Computed mean nearest-neighbour distance and surface energy for films that contain arsenic

For 14 films that contain arsenic, the mean nearest-neighbour distance and surface energy were calculated with PET-OMAD-S+D3(BJ) using UPET 0.3.1, and the results are given in the following table.

\begin{tabular}{lrrrr}
\hline
crystal & crystal structure & film & mean nearest-neighbour distance (Å) & surface energy (J/m²) \\
\hline
In5SbAs4(11-20) & R3m & 4.4 Å & 2.62 & 0.647 \\
Ga5AsP4(11-20) & R3m & 5.8 Å & 2.33 & 1.143 \\
GaInSbAs(11-20) & P3m1 & 6.4 Å & 2.52 & 0.731 \\
Ga5As3P2(100) & Imm2 & 3.9 Å & 2.33 & 0.882 \\
Ga2InAs2P(11-20) & P3m1 & 6.1 Å & 2.41 & 0.891 \\
Ir2SbAsS2(001) & P2\_1 & 5.9 Å & 2.35 & 1.819 \\
GaAlAs2(11-20) & R3m & 4.0 Å & 2.40 & 0.870 \\
AlGa2As3(010) & Imm2 & 12.1 Å & 2.42 & 0.918 \\
AlGaInAs3(010) & Imm2 & 4.1 Å & 2.45 & 0.794 \\
Al2AsP(11-20) & R3m & 9.9 Å & 2.35 & 1.155 \\
BAs(110) & zinc blende & 11.9 Å & 2.03 & 2.063 \\
Ga2BSbAs2(11-20) & P3m1 & 9.7 Å & 2.26 & 1.013 \\
Ga2In3AsP4(010) & Imm2 & 6.1 Å & 2.44 & 1.015 \\
AlGa2As2P(11-20) & P3m1 & 5.9 Å & 2.38 & 1.052 \\
\hline
\end{tabular}

- On the whole, where the mean nearest-neighbour distance was larger, the surface energy was lower.
- This tendency did not hold for Ga2In3AsP4(010) and Ga5As3P2(100). Although Ga2In3AsP4(010) had the larger mean nearest-neighbour distance (2.44 Å against 2.33 Å), its surface energy of 1.015 J/m² was higher than the 0.882 J/m² of Ga5As3P2(100).
- The surface energy of Ga5As3P2(100) was 0.882 J/m² and that of Ir2SbAsS2(001) was 1.819 J/m², a clear difference, while their mean nearest-neighbour distance was nearly equal at 2.33 Å and 2.35 Å.